Formation energy, density and mean nearest-neighbour distance for a set of crystals of three elements

This entry collects calculated values of the formation energy, density and mean nearest-neighbour distance for 9 crystals of three elements. All calculations were carried out in SevenNet 0.13.0 at the SevenNet-l3i5+D3(BJ) level.

| crystal | structure | formation energy (eV/atom) | density (g/cm³) | mean nearest-neighbour distance (Å) |
|---|---|---|---|---|
| Pb2I3Br | P3m1 | −0.969 | 6.00 | 3.1777 |
| NaBiS2 | I4_1/amd | −0.872 | 5.40 | 2.8062 |
| In2SbAs | P-4m2 | −0.094 | 5.58 | 2.7250 |
| Zn2PBr | P3m1 | −0.421 | 4.28 | 2.3763 |
| ZrTiO4 | Pmma | −3.180 | 4.30 | 1.9948 |
| MgZn2O3 | Imm2 | −1.861 | 4.66 | 1.9781 |
| MgZnO2 | Cm | −2.081 | 4.20 | 1.9762 |
| Si2GeN4 | Cc | −0.827 | 4.32 | 1.7521 |
| SnSiO4 | P2 | −2.090 | 4.20 | 1.7261 |

In general, a larger mean nearest-neighbour distance goes together with a higher density in this set, although the relation is not strict. One departure from this pattern concerns Zn2PBr and MgZn2O3. The mean nearest-neighbour distance of Zn2PBr is larger (2.3763 Å against 1.9781 Å), while its density is lower (4.28 g/cm³ against 4.66 g/cm³).